The table below lists the density of states near the Fermi level, mean nearest-neighbour distance and work function of 11 films with (10-10) faces, all calculated with r2SCAN+rVV10 in the unnamed code.

| crystal | crystal structure | film | DOS within 0.2 eV of the Fermi level (states/eV per atom) | mean nearest-neighbour distance (Å) | work function (eV) |
|---|---|---|---|---|---|
| AlNi(10-10) | R-3m | 8.7 Å | 0.561 | 2.376 | 4.5 |
| Y(10-10) | hcp | 18.7 Å | 1.772 | 3.507 | 3.5 |
| CoS(10-10) | NiAs type | 5.7 Å | 0.955 | 2.234 | 5.4 |
| CoRe3(10-10) | P6_3/mmc | 4.6 Å | 0.974 | 2.535 | 4.8 |
| Ti3Al2Mo(10-10) | P-3m1 | 11.6 Å | 0.647 | 2.668 | 4.0 |
| Nb2Al3Cu(10-10) | P6_3/mmc | 8.8 Å | 0.564 | 2.590 | 4.3 |
| NbN(10-10) | NiAs type | 5.2 Å | 0.688 | 2.133 | 3.7 |
| MgGa3Ni4(10-10) | R-3m | 3.6 Å | 0.541 | 2.362 | 4.0 |
| Cu3Ge(10-10) | P6_3/mmc | 13.6 Å | 0.327 | 2.527 | 4.7 |
| Ni2Cu7(10-10) | P-31m | 7.5 Å | 0.607 | 2.417 | 4.4 |
| MgSc2N(10-10) | P6_3/mmc | 8.3 Å | 0.902 | 2.382 | 3.2 |

Of all the crystals in the table, Y(10-10) has the highest density of states near the Fermi level, 1.772 states/eV per atom, and Cu3Ge(10-10) the lowest, 0.327 states/eV per atom. Sorting the crystals by density of states near the Fermi level leaves the mean nearest-neighbour distance scattered, so within this table the two are not clearly related. The 3 crystals that contain copper have a mean density of states near the Fermi level of 0.499 states/eV per atom, while the others average 0.880 states/eV per atom.